Listed below are 12 crystals of space group I-4m2 with their volume per atom and basal-plane lattice thermal conductivity at 300 K, calculated in UPET 0.3.1 at the PET-OMat-S level. The mean atomic mass is taken from the formula, not calculated.

| crystal | volume per atom (Å³) | mean atomic mass (u) | basal-plane lattice thermal conductivity at 300 K (W/(m K)) |
|---|---|---|---|
| Al2InN3 | 12.3 | 35.1 | 102 |
| Al2GaP3 | 20.9 | 36.1 | 46 |
| In3P2N | 22.5 | 70.1 | 29 |
| AlGa2As3 | 23.7 | 65.2 | 29 |
| GaIn2P3 | 24.5 | 65.4 | 43 |
| Al3Sb2P | 26.8 | 59.2 | 25 |
| Cd3TeS2 | 29.3 | 88.2 | 5 |
| Al2InSb2As | 29.7 | 81.2 | 12 |
| MgZn2Te3 | 31.2 | 89.6 | 13 |
| AlGa2In2Sb5 | 32.6 | 100.5 | 11 |
| Al2In3Sb5 | 33.9 | 100.7 | 10 |
| GaIn2Bi3 | 38.2 | 154.4 | 4 |

- Ordering the crystals by mean atomic mass shows that the volume per atom is generally larger where the mean atomic mass is higher.
- In3P2N and Al3Sb2P depart from this tendency. The mean atomic mass of In3P2N is higher (70.1 u against 59.2 u), but its volume per atom is smaller (22.5 Å³ against 26.8 Å³).
- In the table, the volume per atom of GaIn2Bi3 (38.2 Å³) is the largest, and that of Al2InN3 (12.3 Å³) the smallest.